For 14 crystals that contain sodium, volume per atom and formation energy were calculated with PBE in Quantum ESPRESSO and are tabulated below. The column of mean atomic mass needs no calculation, since the formula fixes it.

```
crystal             volume per atom (Å³)  formation energy (eV/atom)  mean atomic mass (u)
Na2AlGaSi4O12 (C2)                10.674                      -2.581                  22.4
NaLi3Cl4 (Pm-3m)                  18.875                      -1.818                  23.2
NaBS2 (Pmc2_1)                    22.288                      -0.640                  24.5
RbNa2BO3 (Pmmn)                   14.378                      -1.954                  27.2
NaCl (CsCl type)                  21.636                      -1.689                  29.2
Na3InO2 (Pmmm)                    18.010                      -0.918                  36.0
Na2LiAg2F5 (Imm2)                 13.453                      -2.028                  36.4
NaBe2Ge2 (P4/nmm)                 15.725                       0.066                  37.3
NaCu4S2O2 (P3m1)                  14.389                      -0.371                  41.5
NaLaSn2O6 (I-42m)                 13.316                      -2.056                  49.5
NaAgCl2 (P3m1)                    22.638                      -1.144                  50.4
NaLaZrHfO6 (I-4)                  13.703                      -3.206                  52.8
CsKNa2 (P4/mmm)                   62.565                       0.025                  54.5
NaLaPb2O6 (I-42m)                 14.963                      -1.536                  67.2
```

- A larger volume per atom mostly goes with a higher formation energy.
- This does not hold for NaCl and NaCu4S2O2. Although NaCl has the larger volume per atom (21.636 Å³ against 14.389 Å³), its formation energy of -1.689 eV/atom is lower than the -0.371 eV/atom of NaCu4S2O2.
- With almost equal volumes per atom of 14.378 Å³ and 14.389 Å³, RbNa2BO3 and NaCu4S2O2 still differ clearly in formation energy: -1.954 eV/atom against -0.371 eV/atom.